Listed below are the distance to the site's neighbours, substitution energy and change in volume per atom of 12 gold-doped crystals that contain silicon. All values were calculated with PBEsol in VASP.

| crystal | crystal structure | defect | mean distance to neighbours (Å) | substitution energy (eV) | change in volume (%) |
|---|---|---|---|---|---|
| Co3IrSi3Ge | R3 | Au-doped, cell of 32 atoms | 2.651 | 2.41 | 1.1 |
| Pt2Si | I4/mmm | Au-doped, cell of 24 atoms | 2.723 | 1.32 | 1.0 |
| CoIrSi4 | P4/mmm | Au-doped, cell of 24 atoms | 2.541 | 1.64 | 1.7 |
| Co8Si7Ge | R3 | Au-doped, cell of 32 atoms | 2.624 | 2.65 | 2.8 |
| CoNi3Si8 | Pm-3m | Au-doped, cell of 24 atoms | 2.492 | 2.59 | 4.6 |
| Pd4Pt2Si3 | Amm2 | Au-doped, cell of 36 atoms | 2.507 | 1.18 | 0.7 |
| Pd2Si | antifluorite | Au-doped, cell of 24 atoms | 2.504 | 1.12 | 1.0 |
| PdPtSi | C2/m | Au-doped, cell of 24 atoms | 2.714 | 1.21 | 1.1 |
| CoSi2 | R-3m | Au-doped, −1% biaxial strain in the (111) plane, cell of 24 atoms | 2.478 | 2.26 | 2.4 |
| PdSi | Pnma | Au-doped, cell of 32 atoms | 2.698 | 1.45 | 0.9 |
| CoPdSi4 | P4/mmm | Au-doped, cell of 24 atoms | 2.542 | 1.40 | 1.3 |
| Co2PdPtSi4 | Pm | Au-doped, cell of 32 atoms | 2.618 | 1.71 | 2.2 |

As a tendency, a higher substitution energy is found together with a larger change in volume per atom. Compared with Au-doped PdSi, Au-doped PdPtSi has the larger change in volume per atom (1.1 % against 0.9 %), yet its substitution energy is lower, at 1.21 eV against 1.45 eV. The defects considered are neutral, and the pure elements serve as the reservoirs for exchanged atoms.